### Point defects in crystals that contain lanthanum: calculated gap between filled and empty levels and defect formation energy

The following table summarises gap between filled and empty levels and defect formation energy for 8 point defects in crystals that contain lanthanum. The values were computed in VASP at the r2SCAN level.

```
crystal    crystal structure                                             defect  gap between filled and empty levels (eV)  defect formation energy (eV)
La2LuY3O9               P3m1          O vacancy (site 8 of 9), cell of 44 atoms                                     1.376                           7.0
LaYNb2O8                  C2          O vacancy (site 1 of 4), cell of 23 atoms                                     1.173                           6.2
La3AgSiS7               P6_3                  La interstitial, cell of 25 atoms                                     0.000                           1.2
LaBi2IO4              P4/mmm                 I-on-Bi antisite, cell of 32 atoms                                     2.052                           3.3
La4BiSb3               Pm-3m        La vacancy (next to 6 Sb), cell of 31 atoms                                     0.000                           6.1
LaGaO3                  R-3c                La-on-Ga antisite, cell of 30 atoms                                     4.250                           0.1
La5AgTe8                 I-4  Ag-on-Te antisite (site 1 of 2), cell of 28 atoms                                     0.000                           2.8
LaTaO4                P2_1/c          O vacancy (site 3 of 4), cell of 23 atoms                                     0.583                           6.8
```

The 5 crystals that contain oxygen have a mean gap between filled and empty levels of 1.887 eV, the others one of 0.000 eV. A clear connection between the gap between filled and empty levels and the defect formation energy is not apparent in these data.